For 6 crystals of space group P3m1 that contain bromine, the Young's modulus and lattice parameter a were calculated in CP2K at the optB88-vdW level and are listed below.

| crystal | Young's modulus (GPa) | a (Å) |
|---|---|---|
| Ge3I5Br | 22 | 4.2712 |
| BaIBr | 14 | 5.0545 |
| CdIBr | 23 | 4.1921 |
| GeIBr | 25 | 4.1867 |
| SnIBr | 19 | 4.4885 |
| SrIBr | 19 | 4.6581 |

As a general tendency, a higher Young's modulus goes with a smaller lattice parameter a in this table. Of all entries, GeIBr has the highest Young's modulus at 25 GPa, while BaIBr has the lowest at 14 GPa.